**Calculated Poisson's ratio, density, longitudinal speed of sound and shear modulus of crystals that contain silicon**

Below are 8 crystals that contain silicon. For each one the Poisson's ratio, density, longitudinal speed of sound and shear modulus were calculated with PET-OMat-S, using UPET.

\begin{tabular}{lrrrr}
\hline
crystal & Poisson's ratio & density (g/cm³) & longitudinal speed of sound (km/s) & shear modulus (GPa) \\
\hline
Zr2TaCo2Si3 (Cmc2\_1) & 0.25 & 7.8 & 6.253 & 101.14 \\
Mn2GaCo4Si (P4/mmm) & 0.29 & 8.1 & 6.458 & 100.39 \\
Fe3Si (Fm-3m) & 0.28 & 7.5 & 6.544 & 96.93 \\
ScNbSi2 (Pmn2\_1) & 0.24 & 4.8 & 7.176 & 85.67 \\
Ru4Si3Ge (R3) & 0.31 & 8.6 & 5.903 & 83.09 \\
NiPtSi2 (Pmn2\_1) & 0.33 & 9.3 & 5.231 & 63.98 \\
Ti3MoSi2 (P-3m1) & 0.33 & 5.5 & 6.628 & 61.33 \\
CoNiPtSi6 (I4mm) & 0.37 & 6.3 & 5.663 & 41.89 \\
\hline
\end{tabular}

The shear modulus ranges from 41.89 GPa for CoNiPtSi6 to 101.14 GPa for Zr2TaCo2Si3. Sort the crystals by shear modulus. The Poisson's ratio then mostly falls. So a higher shear modulus tends to mean a lower Poisson's ratio. The trend has exceptions. One is Mn2GaCo4Si. Its shear modulus is 100.39 GPa, above the 85.67 GPa of ScNbSi2. But its Poisson's ratio, 0.29, is higher than the 0.24 of ScNbSi2.